### Drude plasma energy, mean nearest-neighbour distance and product of resistivity and mean free path calculated for crystals that contain tungsten

For 7 crystals that contain tungsten, the Drude plasma energy, mean nearest-neighbour distance and product of resistivity and mean free path were computed at the PBEsol level with Quantum ESPRESSO. The results are collected in the table.

| crystal | structure | Drude plasma energy (eV) | mean nearest-neighbour distance (Å) | resistivity × mean free path (×10⁻¹⁶ Ω m²) |
|---|---|---|---|---|
| NbW2 | CdI2 type | 7.76 | 2.7543 | 7.916 |
| TaW2 | Fmmm | 7.23 | 2.7257 | 8.783 |
| TiW | Cmmm | 7.04 | 2.7114 | 4.995 |
| HfWC2 | P-3m1 | 3.94 | 2.2412 | 13.299 |
| NbWCN | P3m1 | 2.10 | 2.1947 | 41.234 |
| TiWN2 | P-6m2 | 1.95 | 2.1394 | 34.582 |
| TiWN | P3m1 | 5.45 | 2.0729 | 10.019 |

The mean nearest-neighbour distance is mostly larger where the Drude plasma energy is higher. An exception is formed by TiWN and NbWCN: the Drude plasma energy of TiWN (5.45 eV) is higher than that of NbWCN (2.10 eV), yet its mean nearest-neighbour distance (2.0729 Å) is smaller than that of NbWCN (2.1947 Å). Among the crystals listed, NbW2 has the largest mean nearest-neighbour distance, at 2.7543 Å, and TiWN the smallest, at 2.0729 Å.